We calculated the transverse speed of sound, longitudinal speed of sound and minimum optical phonon frequency for 10 crystals of three elements with PET-MAD-S 1.6 in UPET, and the results are listed below.

| crystal | transverse speed of sound (km/s) | longitudinal speed of sound (km/s) | min. optical phonon at Γ (cm⁻¹) |
|---|---|---|---|
| TiMo3N4 (P2/m) | 4.53 | 7.749 | −216.40 |
| Cd2Hg5Se7 (R3m) | 1.35 | 2.995 | 14.12 |
| Ag3Pd3Sn2 (R3m) | 1.41 | 3.652 | 45.37 |
| Pd2GeSn (Pmn2_1) | 1.88 | 4.032 | 76.90 |
| Al2CuPt (P3m1) | 2.34 | 4.600 | 88.19 |
| BaAsH (R3m) | 2.07 | 3.620 | 100.46 |
| Sc2CuAg (P4mm) | 2.43 | 4.558 | 116.59 |
| MgSnN2 (P3m1) | 3.57 | 6.477 | 140.69 |
| ScTaH2 (Pmmm) | 2.83 | 5.019 | 180.72 |
| B4PN3 (P3m1) | 8.47 | 13.356 | 230.82 |

The highest longitudinal speed of sound belongs to B4PN3 (13.356 km/s), and the lowest to Cd2Hg5Se7 (2.995 km/s). As a general tendency, the transverse speed of sound is higher where the longitudinal speed of sound is higher. Here is one case that does not fit: the longitudinal speed of sound is 3.652 km/s for Ag3Pd3Sn2 and 3.620 km/s for BaAsH, while the transverse speed of sound is 1.41 km/s for Ag3Pd3Sn2 and 2.07 km/s for BaAsH, so Ag3Pd3Sn2 has the lower transverse speed of sound of the two. On average, the longitudinal speed of sound is 9.194 km/s for the 3 crystals that contain nitrogen and 4.068 km/s for the remaining ones. Phonon tables like this one list imaginary frequencies as negative values. Whenever one appears, the structure is not stable in this form.